# Table: maximum shift of a host atom and outward shift of the neighbours of zinc vacancies

Here we look at 10 zinc vacancies. For each one the table gives maximum shift of a host atom and outward shift of the neighbours, calculated with Stillinger-Weber using LAMMPS.

```
crystal	crystal structure	defect	max. shift of a host atom (Å)	mean outward shift of neighbours (Å)
Zn3TeSeS	P3m1	Zn vacancy (next to 3 S and 1 Se), cell of 23 atoms	0.24	0.190
Zn2TeSe	P3m1	Zn vacancy (next to 3 Se and 1 Te), cell of 35 atoms	0.13	0.079
ZnCdSeS	Pmm2	Zn vacancy, cell of 31 atoms	0.11	0.056
Zn5Te2S3	C2	Zn vacancy (site 3 of 3), cell of 39 atoms	0.29	-0.075
Zn5TeSe3S	Imm2	Zn vacancy (site 2 of 5), cell of 29 atoms	0.32	-0.079
Zn2SeS	P3m1	Zn vacancy (next to 1 S and 3 Se), cell of 35 atoms	0.33	-0.216
Zn6Se5S	P3m1	Zn vacancy (site 3 of 6), cell of 47 atoms	0.33	-0.236
ZnHgSe2	R3m	Zn vacancy, cell of 27 atoms	0.96	-0.246
Zn5CdS6	P3m1	Zn vacancy (site 3 of 5), cell of 47 atoms	0.34	-0.324
Zn4CdSe4S	R3m	Zn vacancy (site 2 of 4), cell of 29 atoms	0.38	-0.365
```

For the outward shift of the neighbours, the two ends of the range are the Zn vacancy in Zn3TeSeS and the Zn vacancy in Zn4CdSe4S. The Zn vacancy in Zn3TeSeS sits at the top with 0.190 Å, and the Zn vacancy in Zn4CdSe4S sits at the bottom with −0.365 Å. The maximum shift of a host atom and the outward shift of the neighbours tend to move in opposite directions. A crystal with a larger maximum shift of a host atom usually has a smaller outward shift of the neighbours. The tendency does not hold everywhere. Take the Zn vacancy in Zn3TeSeS and the Zn vacancy in ZnCdSeS. The maximum shift of a host atom of the Zn vacancy in Zn3TeSeS is 0.24 Å and that of the Zn vacancy in ZnCdSeS is 0.11 Å, so the Zn vacancy in Zn3TeSeS has the larger maximum shift of a host atom. Even so, the outward shift of the neighbours of the Zn vacancy in Zn3TeSeS is larger than that of the Zn vacancy in ZnCdSeS, 0.190 Å compared with 0.056 Å.